Worked example: net spin moment per atom, density and volume per atom of crystals that contain gadolinium

Using PBEsol as implemented in VASP, the net spin moment per atom, density and volume per atom were calculated for 8 crystals that contain gadolinium. The results are shown below.

| crystal | structure | net moment per atom (μB) | density (g/cm³) | volume per atom (Å³) |
|---|---|---|---|---|
| LaGdAg4Sn4 | P4mm | 0.694 | 8.52 | 23.428 |
| GdCo3B2 | P6/mmm | 1.158 | 9.30 | 10.586 |
| GdNbO4 | C2/c | 1.167 | 7.00 | 12.428 |
| GdInFeO4 | I4mm | 1.431 | 7.61 | 12.215 |
| GdIr3 | R-3m | 1.726 | 17.51 | 17.403 |
| RbGdS2 | R-3m | 1.750 | 4.71 | 27.018 |
| Gd2AuBi4 | P-4m2 | 1.966 | 11.40 | 28.037 |
| GdCd | CsCl type | 3.789 | 8.74 | 25.608 |

Crystals with a larger volume per atom mostly have a larger net spin moment per atom as well. Check LaGdAg4Sn4 and GdInFeO4 for yourself. LaGdAg4Sn4 has the larger volume per atom (23.428 Å³, against 12.215 Å³ for GdInFeO4), yet its net spin moment per atom (0.694 μB) is smaller than that of GdInFeO4 (1.431 μB).